Crystals that contain nitrogen: formation energy and band gap

Below are the formation energy and band gap of 13 crystals that contain nitrogen. They were calculated with ABINIT, using PBEsol. The mean atomic mass required no calculation. It was determined from the formula of each crystal.

```
crystal     structure  mean atomic mass (u)  formation energy (eV/atom)  band gap (eV)
GaInSb2N4        P3m1                    61                       0.280          0.000
LuCuNCl          P3m1                    72                      -1.069          1.478
Hf3TiN4        P4/mmm                    80                      -1.933          0.000
Lu3TiN4         Pm-3m                    79                      -1.882          0.000
ScGa2In3N6         Cm                    51                      -0.457          0.809
Si3N4          P6_3/m                    20                      -1.269          4.198
AlBN2          Pmn2_1                    16                      -1.159          4.034
ScAlGa2N4        P2/m                    33                      -0.916          1.329
CsWN2F         P4/mmm                    73                      -0.710          0.000
Si2GeSn3N8         Pm                    43                      -0.258          1.352
ScZrN2         P4/mmm                    41                      -2.099          0.000
Ca12AsP3N4         Pm                    35                      -1.153          1.072
GaAl3N4         Pm-3m                    26                      -1.090          1.831
```

- The formation energy showed no clear dependence on mean atomic mass across the table.
- The mean formation energy was -0.546 eV/atom for the 4 crystals that contain gallium, and -1.281 eV/atom for the rest.
- The highest formation energy was found for GaInSb2N4, at 0.280 eV/atom. The lowest formation energy belonged to ScZrN2, at -2.099 eV/atom.